# Crystals that contain copper: electron mean free path at 300 K, product of resistivity and mean free path and Drude plasma energy

For 6 crystals that contain copper I have computed the electron mean free path at 300 K, product of resistivity and mean free path and Drude plasma energy with r2SCAN, using the unnamed plane-wave code. The results are collected in the table below.

```
crystal,electron mean free path at 300 K (nm),resistivity × mean free path (×10⁻¹⁶ Ω m²),Drude plasma energy (eV)
CuSn2 (fluorite),12,8.59,8.81
InCu5 (P-62m),20,8.54,8.11
CuPd (R-3m),35,8.38,6.72
Al4CuW (I4/mmm),26,24.32,4.52
Al4CuMo (I4/mmm),24,24.14,4.38
Ti3Cu2Mo (P-3m1),3,10.41,3.75
```

Between Drude plasma energy and electron mean free path at 300 K the table shows no evident connection. The electron mean free path at 300 K ranges from 3 nm for Ti3Cu2Mo to 35 nm for CuPd.